The table lists the band gaps of 17 crystals of space group C2/m that contain oxygen, calculated with PBE in FLEUR MaX-R8.1. The crystal structures were relaxed beforehand with a different method, PBEsol. The mean atomic mass is not a calculated result. It follows from the chemical formula.

| crystal | mean atomic mass (u) | band gap (eV) |
|---|---|---|
| VInCd2O6 | 48.7 | 1.2 |
| Na2HfZnO4 | 44.2 | 3.0 |
| Ti3VO8 | 26.9 | 0.0 |
| Ba2LaSbO6 | 63.1 | 4.1 |
| HfTi3O8 | 37.5 | 2.0 |
| HfO2 | 70.2 | 5.0 |
| Ga2O3 | 37.5 | 2.3 |
| RuSnPb2O6 | 73.0 | 0.0 |
| Mn3Zn2O8 | 32.6 | 0.8 |
| ZrV3O8 | 31.0 | 0.0 |
| Hf2Ta3O10 | 70.7 | 0.0 |
| Ru3PbO8 | 53.2 | 0.0 |
| Mg5Cd2O7 | 32.7 | 1.7 |
| TaInN2O | 68.0 | 0.7 |
| ZrHfSi2Ge4O16 | 36.3 | 1.8 |
| ZnSiO3 | 28.3 | 2.9 |
| LiNbO3 | 29.6 | 3.7 |

For these crystals, the band gap is not a useful indicator of the mean atomic mass.